## Crystals that contain magnesium and their volume per atom and density

For 6 crystals that contain magnesium, the volume per atom and density were calculated with MACE-MPA-0 using MACE and are given below.

```
crystal    structure  volume per atom (Å³)  density (g/cm³)
CaLiMg2       P4/mmm                25.694             1.55
Mg3As2          Ia-3                24.184             3.06
NaMg14Nb       P-6m2                22.654             2.09
MgCd2           C2/m                21.867             6.31
Mg4ZnCdO6         P1                12.854             3.99
MgZn2O3           Cm                12.314             4.56
```

The largest volume per atom in the table is found for CaLiMg2 (25.694 Å³), the smallest for MgZn2O3 (12.314 Å³). Crystals with a larger volume per atom tend to have a lower density. An exception is formed by Mg3As2 and NaMg14Nb: Mg3As2 has the larger volume per atom (24.184 Å³ against 22.654 Å³), yet its density is higher (3.06 g/cm³ against 2.09 g/cm³). Although more volume per atom is taken up in Mg3As2 than in NaMg14Nb, Mg3As2 is the denser of the two. This is because its atoms are heavier on average, with a mean atomic mass of 44.55 u compared with 28.51 u.